Table of Grüneisen parameter and lattice parameter b for crystals of space group Pnma that contain silicon

Ran 9 crystals of space group Pnma that contain silicon in VASP 6.6.1 with r2SCAN. The table lists the resulting Grüneisen parameter and lattice parameter b.

```
crystal,Grüneisen parameter at 300 K,b (Å)
HfRuSi,1.57,4.06
ZrPtSi,2.02,3.91
ZrPdSi,1.87,3.90
HfPtSi,2.07,3.88
NbPtSi,2.19,3.82
TaPtSi,2.34,3.80
ZrNiSi,1.69,3.80
ZrMoSi,1.56,3.53
HfWSi,1.62,3.50
```

Checked lattice parameter b against Grüneisen parameter. No clear relation in this set.